Below are 18 point defects in crystals that contain molybdenum. Their density of states near the Fermi level and distance to the site's neighbours were calculated with r2SCAN+rVV10. The program was VASP.

```
crystal      crystal structure                                          defect  DOS within 0.4 eV of the Fermi level (states/eV per atom)  mean distance to neighbours (Å)
HfMoTe2S2                P-6m2                                        12.5% Bi                                                       0.44                           3.2584
TiMo3Te6Se2               P3m1                                        11.1% Sb                                                       0.38                           3.0231
ReMo3Se4S4                  Pm                                          25% Br                                                       0.20                           2.8611
NbMo3S8                   Pmm2                      Sb-doped, cell of 24 atoms                                                       0.25                           2.8307
TaWMo2Se8                P-6m2                      Bi-doped, cell of 36 atoms                                                       0.28                           2.8264
Mo                         bcc                                        6.25% Sr                                                       0.60                           2.8241
NbMoSe3S                  P3m1                      In-doped, cell of 36 atoms                                                       0.52                           2.7535
ReMo3Te8                  Pmm2                                        12.5% Sb                                                       0.46                           2.7387
MoPI                    P6_3mc                      Te-doped, cell of 24 atoms                                                       0.28                           2.7324
NbW2MoSi8                 Cmmm                                        12.5% Ga                                                       0.29                           2.6638
TaW2MoS8                  Pmm2                      Bi-doped, cell of 24 atoms                                                       0.15                           2.6470
TiMoTe2S2                P-6m2                      In-doped, cell of 24 atoms                                                       0.57                           2.6421
V2Mo2Te7Se                P3m1                                          25% Fe                                                       0.31                           2.6162
Nb2WMoSe8                 Pmm2                      Cl-doped, cell of 24 atoms                                                       0.29                           2.5764
TiMoSeS3                  P3m1                      In-doped, cell of 24 atoms                                                       0.20                           2.5764
TiMoTe2Se2                P3m1                      As-doped, cell of 24 atoms                                                       0.31                           2.4953
TiMo3S8                  P-6m2                                        8.33% Nb                                                       0.20                           2.4423
MoN                       Amm2  25% W, −3% biaxial strain in the (10-10) plane                                                       0.51                           2.1327
```

The largest distance to the site's neighbours in the table belongs to HfMoTe2S2 with 12.5% Bi, at 3.2584 Å. The smallest belongs to MoN with 25% W, at 2.1327 Å. In this table the density of states near the Fermi level and the distance to the site's neighbours show no clear relation. Compare In-doped NbMoSe3S with MoN with 25% W. The density of states near the Fermi level is almost equal, 0.52 states/eV per atom against 0.51 states/eV per atom. The distance to the site's neighbours is not, 2.7535 Å against 2.1327 Å.